**Density and volume per atom in crystals of space group Fmmm, computed values**

Calculated values only: density and volume per atom of 9 crystals of space group Fmmm, obtained with the unnamed code at the PBEsol level.

| crystal | density (g/cm³) | volume per atom (Å³) |
|---|---|---|
| Ta | 16.3 | 18.5 |
| Sn | 7.3 | 26.9 |
| Pd | 11.6 | 15.2 |
| Tl | 11.5 | 29.4 |
| Ir | 20.5 | 15.5 |
| Bi | 11.5 | 30.1 |
| I | 5.6 | 37.4 |
| Te | 6.2 | 33.9 |
| Rb | 1.6 | 88.3 |

Sorting by volume per atom puts the crystals roughly, but not strictly, in order of falling density. Not every pair fits. Bi has 30.1 Å³ for the volume per atom and Sn has 26.9 Å³, but the density of Bi (11.5 g/cm³) is higher than that of Sn (7.3 g/cm³). Why Bi is denser than Sn despite a larger volume per atom: heavier atoms. They weigh 208.98 u on average in Bi and 118.71 u in Sn. With density equal to mean atomic mass over volume per atom, this is the reason. At 20.5 g/cm³, the density of Ir is the highest in the set, while Rb sits at the bottom with 1.6 g/cm³. The volume per atom hardly separates Pd (15.2 Å³) from Ir (15.5 Å³), yet the density does: 11.6 g/cm³ against 20.5 g/cm³.